Elastic constant C13 and volume per atom of crystals that contain indium

I ran PBEsol calculations in the unnamed code for 9 crystals that contain indium. The table gives the resulting elastic constant C13 and volume per atom for each of them.

```json
[
  {"crystal": "AlGa3In2As6", "structure": "P3m1", "C13 (GPa)": 30.99, "volume per atom (Å³)": 24.53},
  {"crystal": "GaInN2", "structure": "P4/mmm", "C13 (GPa)": 140.11, "volume per atom (Å³)": 11.17},
  {"crystal": "InCuSe2", "structure": "I-42d", "C13 (GPa)": 54.31, "volume per atom (Å³)": 24.07},
  {"crystal": "In2GeTe", "structure": "I-42d", "C13 (GPa)": 33.04, "volume per atom (Å³)": 32.25},
  {"crystal": "Sc3Al3In5BN12", "structure": "P31m", "C13 (GPa)": 108.15, "volume per atom (Å³)": 12.84},
  {"crystal": "La2TiInO6", "structure": "R-3", "C13 (GPa)": 97.36, "volume per atom (Å³)": 12.99},
  {"crystal": "In6Ni", "structure": "P4/mmm", "C13 (GPa)": 42.88, "volume per atom (Å³)": 22.84},
  {"crystal": "ZnInAsTe", "structure": "R3m", "C13 (GPa)": 29.74, "volume per atom (Å³)": 28.12},
  {"crystal": "GaIn4N5", "structure": "R-3m", "C13 (GPa)": 96.28, "volume per atom (Å³)": 11.92}
]
```

- Of all entries, In2GeTe has the largest volume per atom, at 32.25 Å³, and GaInN2 the smallest, at 11.17 Å³.
- In most cases, the crystals whose volume per atom is larger are those whose elastic constant C13 is lower.
- Not every pair fits. The elastic constant C13 of InCuSe2 is higher than that of In6Ni (54.31 GPa against 42.88 GPa), although the volume per atom of InCuSe2 is larger (24.07 Å³ against 22.84 Å³).
- Averaged over the 3 crystals that contain nitrogen, the volume per atom is 11.98 Å³, against 24.13 Å³ for the rest.